Table of mean nearest-neighbour distance and band gap for crystals of space group P4/nmm

Listed below are 14 crystals of space group P4/nmm with their mean nearest-neighbour distance and band gap. All values were computed with LAK using VASP.

```
crystal  mean nearest-neighbour distance (Å)  band gap (eV)
TaPd                                   2.734            0.0
TaPtGe                                 2.663            0.0
KMnBi                                  3.183            0.7
MgPbO2                                 2.169            2.2
HfCd                                   3.088            0.0
ZrCd                                   3.131            0.0
KMgBi                                  3.255            0.5
LaIO                                   2.797            4.0
BaMgGe                                 3.075            0.0
BaMgSi                                 3.032            0.0
Pb2SeS                                 3.036            1.1
VAu                                    2.696            0.0
TiCd                                   2.904            0.0
BaZnSbF                                2.737            0.0
```

KMgBi shows the largest mean nearest-neighbour distance of the set, 3.255 Å, and MgPbO2 the smallest, 2.169 Å. No clear relation between mean nearest-neighbour distance and band gap is apparent in this table. Replacing one element by the next member of its group does not shift the mean nearest-neighbour distance consistently: TiCd 2.904 Å, ZrCd 3.131 Å, HfCd 3.088 Å.